With the unnamed code, the Young's modulus and bulk modulus were computed at the LDA level for 15 crystals that contain niobium, which are collected in the following table. The column for the mean atomic mass is derived from the chemical formula of each crystal.

```
crystal             Young's modulus (GPa)  bulk modulus (GPa)  mean atomic mass (u)
TaNbN2 (Imm2)                         610                 368                 75.47
LuNbSiGeO8 (I-4m2)                    253                 224                 41.38
ScNbSiGeO8 (I-4m2)                    259                 230                 30.55
Cs2TaNbO6 (P4/mmm)                    321                 202                 63.57
Ta2Nb4C3 (C2/m)                       253                 256                 85.51
KNaTaNbO6 (R3)                        184                 139                 43.19
Ti2NbN3 (C2/m)                        487                 328                 38.44
NbSiC2 (P6_3mc)                       224                 208                 36.25
YNbSiGeS8 (I-4m2)                      94                  89                 44.92
NbPt3 (Cu3Au type)                    256                 295                169.54
Nb2VB3 (I4/mmm)                       393                 254                 44.86
YNbSiGeO8 (I-4m2)                     243                 218                 34.21
LaNbSi2O8 (I-4m2)                     191                 201                 34.66
NbPbS2 (P6_3/mmc)                      80                  86                 91.06
BaSrNb2O6 (Fm-3m)                     250                 203                 50.68
```

Of all entries, TaNbN2 has the highest Young's modulus, at 610 GPa, and NbPbS2 the lowest, at 80 GPa. The bulk modulus and the Young's modulus largely increase together: the higher the Young's modulus, the higher the bulk modulus in most cases. Against this tendency, the bulk modulus of Cs2TaNbO6 (202 GPa) is lower than that of LuNbSiGeO8 (224 GPa), even though the Young's modulus of Cs2TaNbO6 (321 GPa) is higher than that of LuNbSiGeO8 (253 GPa).